The following table holds band gaps of 8 crystals that contain gallium, as computed with HLE17 in VASP. Before these calculations, another method, r2SCAN, relaxes the crystal structures. The mean atomic mass follows from the formula of each crystal and is no output of the calculations.

```
crystal            band gap (eV)  mean atomic mass (u)
Ga6As5N (P31m)              0.00                    67
AlGa2SbAs2 (P3m1)           0.00                    73
Al3GaInAs5 (R3m)            0.74                    64
Ga2BSbAs2 (P3m1)            0.84                    70
Ga2CuAuS4 (I-4)             1.25                    66
Al3GaInN5 (R3m)             1.47                    34
Al2GaAs2P (I-4m2)           1.96                    51
Al4GaN5 (R-3m)              3.78                    25
```

Mean band gap: 0.71 eV for the 5 crystals that contain arsenic, 2.17 eV for all others. The mean atomic mass and the band gap tend to move in opposite directions: a higher mean atomic mass usually comes with a smaller band gap. Not every pair follows the pattern. For Ga2BSbAs2 and Ga6As5N, the mean atomic masses are 70 u and 67 u, so Ga2BSbAs2 has the higher mean atomic mass, yet the band gaps are 0.84 eV and 0.00 eV, and the band gap of Ga2BSbAs2 is the larger one.